## Table of mean nearest-neighbour distance, formation energy and density for crystals that contain bismuth

This table holds calculated values of the mean nearest-neighbour distance, formation energy and density for 7 crystals that contain bismuth. The calculations were done in MACE at the MACE-MPA-0 level.

```
crystal            mean nearest-neighbour distance (Å)  formation energy (eV/atom)  density (g/cm³)
Pt3Bi2Se2 (I2_13)                                2.567                      −0.331             11.8
Ag2Bi (P6/mmm)                                   2.959                       0.099             10.1
Bi2O3 (P2_1/c)                                   2.194                      −1.392              9.0
Bi2O3 (P4_2/mcm)                                 2.372                      −1.256              8.7
NaBiO2 (I4_1/amd)                                2.414                      −1.483              7.2
LiTi2BiO6 (R3)                                   1.948                      −2.592              5.7
TaBiP4O10 (Pc)                                   1.673                      −1.876              4.5
```

For the mean nearest-neighbour distance, the two extremes are Ag2Bi, at 2.959 Å, and TaBiP4O10, at 1.673 Å. Crystals with a larger mean nearest-neighbour distance mostly have a higher formation energy as well, although this is a tendency rather than a strict rule. An exception appears with NaBiO2 and Bi2O3 (P2_1/c). The formation energy of NaBiO2 is lower (−1.483 eV/atom, against −1.392 eV/atom for Bi2O3 (P2_1/c)), even though NaBiO2 has the larger mean nearest-neighbour distance (2.414 Å, against 2.194 Å).